### Table of formation energy, band gap on the k-point mesh and maximum atomic spin moment for crystals that contain vanadium

For 21 crystals that contain vanadium, I calculated the formation energy, band gap on the k-point mesh and maximum atomic spin moment with PBE+U in VASP, and the results are in the table below. A gap below 0.1 eV counts as zero.

```
crystal	formation energy (eV/atom)	gap on the k-point mesh (eV)	max. spin moment of an atom (μB)
Cs2Li3VO4 (Ibam)	-2.01	1.8	1.8
La2VMnO6 (P2_1/c)	-3.16	1.2	4.5
Cs2Na2VO4 (C2/m)	-1.81	1.3	1.0
V2MoO6 (P2_1/c)	-2.34	0.5	1.8
Cs2BaV4O12 (P4/mmm)	-2.58	2.9	0.0
Rb2VF7 (Pmmn)	-2.97	2.5	0.0
Sr2V3O9 (Cc)	-2.82	1.7	1.0
SrV2Ru2O9 (Cmc2_1)	-1.99	0.0	0.2
Li3LuV4O12 (P1)	-2.60	1.1	1.0
RbV2NiO7 (P2/c)	-2.04	0.3	1.3
Nb2VFeO8 (Imm2)	-2.65	1.4	4.3
VFe2Ni3O8 (R-3m)	-1.69	1.4	4.2
V2ZnCdO7 (Ima2)	-2.03	1.7	0.0
VMnCrO4 (C2/c)	-2.38	1.9	4.6
Na2VCdF7 (Imma)	-2.94	2.5	1.9
Sr3VCr2O9 (P6_3/mmc)	-2.72	0.2	2.5
RbBa2V3O10 (P4/mmm)	-2.63	0.4	0.0
VSe2O6 (P2_1/c)	-1.66	1.4	1.0
Li2V6TlO12 (P-3)	-2.36	0.0	1.5
VMnBiO5 (P-1)	-2.15	2.1	4.6
K2Na2V2O5 (P2_1/c)	-2.00	0.8	1.9
```

The highest formation energy belongs to VSe2O6 (-1.66 eV/atom), while La2VMnO6 has the lowest (-3.16 eV/atom). As far as this table goes, knowing the band gap on the k-point mesh tells you little about the formation energy.